The table lists the calculated gap between filled and empty levels, maximum shift of a host atom and outward shift of the neighbours of 11 point defects in crystals that contain oxygen, obtained with r2SCAN in VASP.

| crystal | crystal structure | defect | gap between filled and empty levels (eV) | max. shift of a host atom (Å) | mean outward shift of neighbours (Å) |
|---|---|---|---|---|---|
| SiGeO4 | Pc | Si-on-Ge antisite, cell of 24 atoms | 5.3 | 0.17 | -0.126 |
| Cd2SnO4 | Pbam | O vacancy (5-fold site), cell of 27 atoms | 0.3 | 0.11 | -0.048 |
| ZrHf2GeO8 | I-42m | O vacancy (3-fold site), cell of 23 atoms | 1.6 | 0.14 | -0.042 |
| Zr2HfTiO8 | I-42m | O vacancy (3-fold site), cell of 23 atoms | 0.7 | 0.21 | -0.013 |
| PbBiSbO6 | P312 | O vacancy, cell of 26 atoms | 1.3 | 0.53 | 0.074 |
| SrTiO3 | cubic perovskite | Sr vacancy, cell of 34 atoms | 0.0 | 0.09 | 0.076 |
| Li2O | R-3m | Li vacancy, +1.6% biaxial strain in the (111) plane, cell of 23 atoms | 0.0 | 0.20 | 0.088 |
| MgMnO2 | C2/m | Mn vacancy, cell of 31 atoms | 0.4 | 0.27 | 0.132 |
| MnRh2O4 | spinel | Mn vacancy, cell of 27 atoms | 0.0 | 0.15 | 0.148 |
| AlGa2InO6 | R3 | Al vacancy, cell of 39 atoms | 0.1 | 0.30 | 0.210 |
| Al4Bi2O9 | Pbam | Bi vacancy, cell of 29 atoms | 0.0 | 0.58 | 0.244 |

In general, the gap between filled and empty levels is smaller for crystals whose outward shift of the neighbours is larger. The O vacancy in PbBiSbO6 runs against this tendency: its outward shift of the neighbours is larger than that of the O vacancy in Cd2SnO4 (0.074 Å vs. -0.048 Å), but its gap between filled and empty levels is larger (1.3 eV vs. 0.3 eV).